Maximum atomic spin moment and gap between filled and empty levels of point defects in crystals that contain chlorine

Here are 6 point defects in crystals that contain chlorine together with their maximum atomic spin moment and gap between filled and empty levels. These values are calculated, not measured: the method is r2SCAN, and the program is the unnamed code. The atomic positions and cell shapes were taken from a relaxation with PBE.

```
crystal       crystal structure                                                                               defect  max. spin moment of an atom (μB)  gap between filled and empty levels (eV)
Na4Li2MnCl8              I4/mmm                                          middle pair of Br dopants, cell of 30 atoms                               4.5                                      3.75
PbSbClO2                   Cmcm                                                           Cu-doped, cell of 30 atoms                               0.7                                      1.41
BaSrCa2N2Cl2                R3m                                                           Se-doped, cell of 32 atoms                               0.3                                      0.00
LiAgCl2                  Pmn2_1           Cl interstitial, +0.5% biaxial strain in the (001) plane, cell of 33 atoms                               0.2                                      0.20
CsCaCl3                    Cmmm                  Lu-doped, −1.5% biaxial strain in the (110) plane, cell of 30 atoms                               0.2                                      0.00
Cs2Rb2BrCl3                Pmm2  Cs vacancy (site 2 of 2), +0.8% biaxial strain in the (100) plane, cell of 31 atoms                               0.1                                      0.00
```

Comparing the columns, crystals with a larger gap between filled and empty levels mostly have a larger maximum atomic spin moment as well. An exception appears with the Cl interstitial in LiAgCl2 and Se-doped BaSrCa2N2Cl2. Although the Cl interstitial in LiAgCl2 has the larger gap between filled and empty levels (0.20 eV against 0.00 eV), its maximum atomic spin moment of 0.2 μB is smaller than the 0.3 μB of Se-doped BaSrCa2N2Cl2.